## Computed band gap and density across crystals that contain oxygen

Calculations with r2SCAN+D3(BJ) in the unnamed code give the band gap and density shown here. The set holds 9 crystals that contain oxygen. The formula fixes the mean atomic mass. It is not an output of the calculations.

```
crystal           band gap (eV)  density (g/cm³)  mean atomic mass (u)
Zn3Sn5O8 (P4mm)            0.00              5.7                    57
LiOsO3 (R-3c)              0.00              8.4                    49
YIn3O6 (Pc)                2.51              7.0                    53
Sr2ZrTiO6 (I4/m)           3.14              5.3                    41
KLaHf2O6 (Fm-3m)           3.22              7.6                    63
SrCaO4 (I422)              3.30              4.3                    32
ZnGa2O4 (spinel)           3.31              6.2                    38
NbAlO4 (C2/m)              4.05              4.4                    31
Y2O3 (Ia-3)                4.71              5.1                    45
```

Crystals with a higher mean atomic mass mostly have a higher density as well. The trend is not strict. Not every crystal fits. Zn3Sn5O8 has a higher mean atomic mass than LiOsO3 (57 u against 49 u), but a lower density (5.7 g/cm³ against 8.4 g/cm³). Density depends on two things: mean atomic mass and volume per atom. The atoms of Zn3Sn5O8 are heavier than those of LiOsO3. They also take up more room, 16.650 Å³ against 9.688 Å³. That makes Zn3Sn5O8 the less dense crystal.